The table lists volume per atom, formation energy, density and band gap for 14 crystals that contain magnesium, calculated with PBE in GPAW.

```
crystal      structure  volume per atom (Å³)  formation energy (eV/atom)  density (g/cm³)  band gap (eV)
MgCdW2O8            P2                  12.1                      -2.132              7.2           3.13
MgHfZnSe4         C2/m                  24.2                      -0.980              5.7           1.02
MgZr11Si8         P4/m                  18.6                      -0.853              5.6           0.00
MgZn3O4             Pm                  12.3                      -1.723              4.8           1.26
Ba2MgF6          P-3m1                  17.2                      -3.587              4.4           5.18
MgSnSeS           Pmm2                  24.4                      -0.775              4.3           0.00
MgZn          P6_3/mmc                  18.2                      -0.073              4.1           0.00
Mg3CdF8           C2/m                  12.4                      -3.161              3.8           5.16
SrCa2MgSn2      Pmn2_1                  33.6                      -0.504              3.5           0.00
MgMnS2              Cm                  18.0                      -0.837              3.3           0.28
Li4Mg8Ga3Ag      Pm-3m                  18.6                      -0.200              3.0           0.00
SrMg2FeH8        P-3m1                   9.6                      -0.377              2.9           1.69
MgSc         CsCl type                  23.2                      -0.039              2.5           0.00
SrMg3         P6_3/mmc                  30.0                      -0.014              2.2           0.00
```

A larger band gap tends to go with a smaller volume per atom, with some exceptions. The trend does not hold for MgHfZnSe4 and MgZn. MgHfZnSe4 has the larger band gap, 1.02 eV against 0.00 eV, but its volume per atom is larger, 24.2 Å³ against 18.2 Å³. Another exception: Ba2MgF6 exceeds SrMg2FeH8 in band gap (5.18 eV against 1.69 eV), while its volume per atom of 17.2 Å³ is larger than the 9.6 Å³ of SrMg2FeH8. The largest volume per atom belongs to SrCa2MgSn2, at 33.6 Å³. The smallest volume per atom belongs to SrMg2FeH8, at 9.6 Å³.